Calculations with PET-OMAD-S in UPET 0.3.1 were carried out for 16 crystals that contain lithium. The table lists the resulting minimum optical phonon frequency, shear modulus and mean nearest-neighbour distance.

```
crystal        structure  min. optical phonon at Γ (cm⁻¹)  shear modulus (GPa)  mean nearest-neighbour distance (Å)
LiCdBi      half-Heusler                            111.2                 17.7                                2.942
Li2Cu2TeSe          P4mm                             41.7                 18.6                                2.595
LiCdPt6           P4/mmm                             76.2                 73.2                                2.709
Ca4Li2PbBi          R-3m                             50.3                 18.1                                3.260
Li2TiMoO6             R3                            164.3                 55.2                                1.857
LiZnSb      half-Heusler                            152.3                 25.2                                2.726
Li2AlPd            F-43m                            204.7                 30.5                                2.613
Li2Au5              C2/m                             41.9                 28.9                                2.720
Li2CuGe            F-43m                            159.3                 40.2                                2.545
Li2AgGe            F-43m                            141.2                 28.5                                2.676
LiScTeS             Pmm2                             79.5                 33.0                                2.496
LiZnH2            P4/mmm                            -35.2                 23.9                                1.909
Li2MgCd            F-43m                            162.0                 14.9                                2.894
Li2TiWO6              R3                            159.0                 68.7                                1.877
NaLiSc2Te4        P4/mmm                             36.0                 28.3                                2.892
LiNbO2          P6_3/mmc                             68.6                106.3                                2.109
```

In most cases, the crystals with the higher shear modulus showed the smaller mean nearest-neighbour distance. Against the tendency, LiCdPt6 shows a higher shear modulus than LiZnH2 (73.2 GPa vs. 23.9 GPa), while its mean nearest-neighbour distance is larger (2.709 Å vs. 1.909 Å). The tendency also failed for Li2Au5 compared with Li2Cu2TeSe. The shear modulus was higher for Li2Au5, at 28.9 GPa against 18.6 GPa for Li2Cu2TeSe, and yet the mean nearest-neighbour distance of Li2Au5, at 2.720 Å, was larger than the 2.595 Å of Li2Cu2TeSe.

In the phonon table, imaginary frequencies were recorded as negative values. Any such value indicated that the structure was not stable in the form calculated.